Record of electron affinity, ionisation energy and minimum direct gap for films that contain lithium

Calculated values of electron affinity, ionisation energy and minimum direct gap for 14 films that contain lithium are given below. All runs used r2SCAN+rVV10 in VASP. The calculations started from structures already relaxed with PBEsol.

```
crystal	crystal structure	film	electron affinity (eV)	ionisation energy (eV)	minimum direct gap (eV)
LiBr(10-10)	wurtzite	7.2 Å	1.7	7.5	5.779
LiI(001)	–	15 Å, Li at the surface	1.2	6.3	5.085
LiAgCl2(001)	–	11 Å, Li at the surface	2.9	5.5	3.886
Li2AlGaO4(010)	C2/m	5.7 Å	2.8	6.5	3.627
LiHC2O2(010)	P-1	14.1 Å	3.2	6.6	3.417
Li3Ag2I5(001)	–	15 Å, Ag at the surface	3.9	5.2	3.058
Na2LiN3O6(010)	Imm2	5.1 Å	2.5	5.3	2.903
Li2SnO3(100)	Cmc2_1	10.1 Å	3.7	6.5	2.837
Li2Ga2S3O(11-20)	–	8 Å, O at the surface	3.3	6.0	2.709
LiGaS2(11-20)	–	8 Å, S at the surface	3.8	6.4	2.568
Li2Ga2SeS3(11-20)	–	8 Å, Se at the surface	3.9	6.3	2.400
Li2Ga2TeS3(11-20)	–	8 Å, Te at the surface	4.0	6.1	2.086
LiMgN(101)	P4_2/mmc	11.5 Å	1.8	3.4	1.555
LiSbTe2(11-20)	P-3m1	8.5 Å	4.1	4.8	0.746
```

LiBr(10-10) came out with the largest minimum direct gap (5.779 eV), while LiSbTe2(11-20) had the smallest minimum direct gap (0.746 eV). In most cases, a crystal with a larger electron affinity showed a smaller minimum direct gap. Li3Ag2I5(001) and LiMgN(101) were one exception. Although Li3Ag2I5(001) had the larger electron affinity (3.9 eV, against 1.8 eV for LiMgN(101)), its minimum direct gap of 3.058 eV was larger than the 1.555 eV of LiMgN(101).